Calculated densities of states near the Fermi level for crystals that contain palladium

The table holds calculated densities of states near the Fermi level. It covers 13 crystals that contain palladium. The calculations used PBE in FLEUR. The geometries come from an earlier relaxation with PBEsol. The mass column needs no calculation. The formula fixes it.

```
crystal            DOS within 0.2 eV of the Fermi level (states/eV per atom)  mean atomic mass (u)
Pd4GeSn (P-6m2)                                                        0.464                102.84
NiPdGe2 (Pmn2_1)                                                       0.263                 77.59
CoNi2Pd (Pmm2)                                                         1.394                 70.68
AgAuPd2Sb2 (P3m1)                                                      0.414                126.87
NiPdSi2 (P4mm)                                                         0.284                 55.32
TiAgPd2 (Heusler)                                                      0.993                 92.14
PdF2 (P4_2/mnm)                                                        0.776                 48.14
AuPdSn8 (C222)                                                         0.383                125.31
Fe2Pd (C2/c)                                                           0.882                 72.70
NiCuPdSn (Pmm2)                                                        0.497                 86.84
CaPd2P2 (I4/mmm)                                                       0.359                 62.97
LiAl2AuPd4 (R-3m)                                                      0.375                 85.44
LaCdCuPd (F-43m)                                                       0.531                105.32
```

There is no clear link between the density of states near the Fermi level and the mean atomic mass in these data. Of all entries, CoNi2Pd has the highest density of states near the Fermi level: 1.394 states/eV per atom. At the other end is NiPdGe2, with 0.263 states/eV per atom.